The following table contains the formation energy and minimum direct gap of 10 crystals that contain chlorine. These values were obtained by calculation with rev-vdW-DF2, run in VASP 6.6.1. The mean atomic mass was determined from the chemical formula and not from the calculations.

| crystal | structure | formation energy (eV/atom) | minimum direct gap (eV) | mean atomic mass (u) |
|---|---|---|---|---|
| Na2ICl | Amm2 | −1.643 | 3.18 | 52.08 |
| AuBiNCl | R3m | 0.357 | 0.61 | 113.85 |
| In2ICl | Amm2 | −0.809 | 1.26 | 98.00 |
| ZrSnCl6 | P-31m | −1.625 | 2.45 | 52.83 |
| SnCl2 | Pnma | −1.193 | 3.30 | 63.20 |
| MnBePCl | Cm | −0.380 | 0.47 | 32.59 |
| ZrGeCl6 | P-31m | −1.544 | 2.51 | 47.07 |
| Tl2ICl | Amm2 | −0.947 | 1.59 | 142.78 |
| PbICl | Pnma | −1.140 | 2.74 | 123.18 |
| YbGeBiCl | R3m | −1.031 | 0.75 | 122.53 |

The minimum direct gap ranged from 0.47 eV for MnBePCl to 3.30 eV for SnCl2. The minimum direct gap and the formation energy generally moved in opposite directions: a larger minimum direct gap mostly went with a lower formation energy. Compared with ZrSnCl6, SnCl2 had a larger minimum direct gap, 3.30 eV against 2.45 eV, and yet a higher formation energy, −1.193 eV/atom against −1.625 eV/atom, contrary to the tendency.